Calculated density, formation energy and minimum direct gap of crystals of space group R3

For 10 crystals of space group R3, the density, formation energy and minimum direct gap were calculated with PBEsol in the unnamed plane-wave code. The values are collected in the following table. Calculations of this kind do not show whether all of these crystals can be made, and some of them exist only on paper.

```
crystal        density (g/cm³)  formation energy (eV/atom)  minimum direct gap (eV)
Ti2FeRuO6                 6.05                       -2.18                     0.60
Ga7As6P                   5.16                       -0.33                     0.61
MgHfAl2O6                 6.03                       -3.11                     5.13
Ce2SnPbO6                 7.14                       -2.41                     1.30
Y2Sc4O9                   4.74                       -3.55                     3.79
Ti3Cu2P6TeO24             3.52                       -2.20                     0.65
Ce2CdSnO6                 6.76                       -2.37                     0.72
Mg2SiSnO6                 4.83                       -2.46                     3.64
LaAl2GaO6                 5.74                       -2.81                     4.02
TiZn2PbO6                 7.15                       -1.75                     1.61
```

In general, a higher formation energy goes with a smaller minimum direct gap, although the trend is not strict. The trend does not hold for TiZn2PbO6 and Ti3Cu2P6TeO24. Although the formation energy of TiZn2PbO6 is higher, at -1.75 eV/atom compared with -2.20 eV/atom, its minimum direct gap is larger: 1.61 eV against 0.65 eV. A mean minimum direct gap of 0.95 eV is found for the 3 crystals that contain titanium, compared with 2.74 eV for the rest. Of all entries, MgHfAl2O6 shows the largest minimum direct gap and Ti2FeRuO6 the smallest, with values of 5.13 eV and 0.60 eV.